The table lists the density and band gap of 17 crystals that contain fluorine, calculated with PBEsol in VASP. The mean atomic mass followed from the formula and was not part of the calculated results.

```
crystal           structure  mean atomic mass (u)  density (g/cm³)  band gap (eV)
LiHF2                  C2/m                 11.49             2.28           8.35
CaF2               fluorite                 26.02             3.25           7.21
KMgF3                P4/mmm                 24.08             3.16           7.11
KMgF3                  R-3m                 24.08             3.16           7.05
MgF2                 rutile                 20.77             3.17           6.88
MgF2                   Pa-3                 20.77             3.44           6.86
NaHF2                  R-3m                 15.50             2.16           6.85
H4NF                 P6_3mc                  6.17             1.04           6.18
NaF               CsCl type                 20.99             3.13           5.82
KF                 P6_3/mmc                 29.05             2.12           5.41
LuAsF6                  R-3                 45.48             6.93           4.59
Cs2BrF                 R-3m                 91.18             4.33           4.37
SrTlF3     cubic perovskite                 69.80             5.61           4.31
CsSnF3     cubic perovskite                 61.72             4.88           1.36
CsRb2MoF6             Fm-3m                 51.38             3.93           0.95
HgF2               fluorite                 79.53             9.29           0.76
LaF2                     P1                 58.97             5.15           0.00
```

The calculated band gap was largest for LiHF2 (8.35 eV) and smallest for LaF2 (0.00 eV). As a tendency, the band gap was smaller for crystals with a higher mean atomic mass. One exception was CaF2: its mean atomic mass was higher than that of H4NF (26.02 u against 6.17 u), yet its band gap was larger (7.21 eV against 6.18 eV). The 3 crystals that contain caesium had a mean band gap of 2.23 eV, the others one of 5.53 eV.